In the following table, 8 crystals that contain gallium are compared by their band gaps. These values come from calculations with DSH in VASP 6.6.1. The crystal structures used here had been relaxed beforehand with a different method, PBEsol. The mean atomic mass is included for comparison. It is found from the formula rather than from the calculations.

```
crystal,structure,mean atomic mass (u),band gap (eV)
GaBN2,P3m1,27.1,5.2
Al2GaN3,Imm2,27.6,5.2
ScGaN2,Pmc2_1,35.7,4.0
GaO,Immm,42.9,3.9
Sc2GaInN4,P2/m,41.3,3.2
Al2GaP3,Imm2,36.1,2.4
Al2GaAs3,Imm2,58.1,2.2
Al2GaSb3,Imm2,81.5,1.4
```

For Al2GaN3 5.2 eV, Al2GaP3 2.4 eV, Al2GaAs3 2.2 eV, Al2GaSb3 1.4 eV, where only one element is replaced by the next one down its group, the band gap goes down with each step. When the crystals are compared, those with a higher mean atomic mass usually show a smaller band gap, though there may be exceptions. GaO and Al2GaP3 go against this tendency. GaO has the higher mean atomic mass of the two (42.9 u against 36.1 u), but its band gap (3.9 eV) is larger than that of Al2GaP3 (2.4 eV).